Calculated maximum zone-centre phonon frequency without LO shift and volume per atom of crystals of space group P-3m1

Calculations with rVV10 in the unnamed code yield the maximum zone-centre phonon frequency without LO shift and volume per atom of 12 crystals of space group P-3m1, which the table collects.

```json
[
  {"crystal": "ScBN2", "max. phonon at Γ, no LO shift (cm⁻¹)": 886.54, "volume per atom (Å³)": 10.23},
  {"crystal": "CrS2", "max. phonon at Γ, no LO shift (cm⁻¹)": 322.34, "volume per atom (Å³)": 17.69},
  {"crystal": "YCl", "max. phonon at Γ, no LO shift (cm⁻¹)": 275.73, "volume per atom (Å³)": 27.78},
  {"crystal": "Ga4GeTe7", "max. phonon at Γ, no LO shift (cm⁻¹)": 162.22, "volume per atom (Å³)": 28.34},
  {"crystal": "CrTe2", "max. phonon at Γ, no LO shift (cm⁻¹)": 217.49, "volume per atom (Å³)": 26.67},
  {"crystal": "PtSn3S8", "max. phonon at Γ, no LO shift (cm⁻¹)": 336.21, "volume per atom (Å³)": 22.40},
  {"crystal": "CrSe2", "max. phonon at Γ, no LO shift (cm⁻¹)": 245.06, "volume per atom (Å³)": 20.87},
  {"crystal": "Ca2Al2Se5", "max. phonon at Γ, no LO shift (cm⁻¹)": 444.95, "volume per atom (Å³)": 26.54},
  {"crystal": "V2Pd3S8", "max. phonon at Γ, no LO shift (cm⁻¹)": 549.79, "volume per atom (Å³)": 23.00},
  {"crystal": "Ge2Bi2Te5", "max. phonon at Γ, no LO shift (cm⁻¹)": 169.33, "volume per atom (Å³)": 33.09},
  {"crystal": "InBN2", "max. phonon at Γ, no LO shift (cm⁻¹)": 1048.39, "volume per atom (Å³)": 13.88},
  {"crystal": "Hf3TiS8", "max. phonon at Γ, no LO shift (cm⁻¹)": 327.60, "volume per atom (Å³)": 21.97}
]
```

Crystals with a higher maximum zone-centre phonon frequency without LO shift tend to have a smaller volume per atom, though not without exception. Ca2Al2Se5 and CrSe2 depart from this pattern. The maximum zone-centre phonon frequency without LO shift is higher for Ca2Al2Se5 (444.95 cm⁻¹) than for CrSe2 (245.06 cm⁻¹), yet the volume per atom of Ca2Al2Se5, at 26.54 Å³, is larger than the 20.87 Å³ found for CrSe2. Averaged over the 3 crystals that contain tellurium, the maximum zone-centre phonon frequency without LO shift is 183.01 cm⁻¹. Over the remaining crystals it is 492.96 cm⁻¹.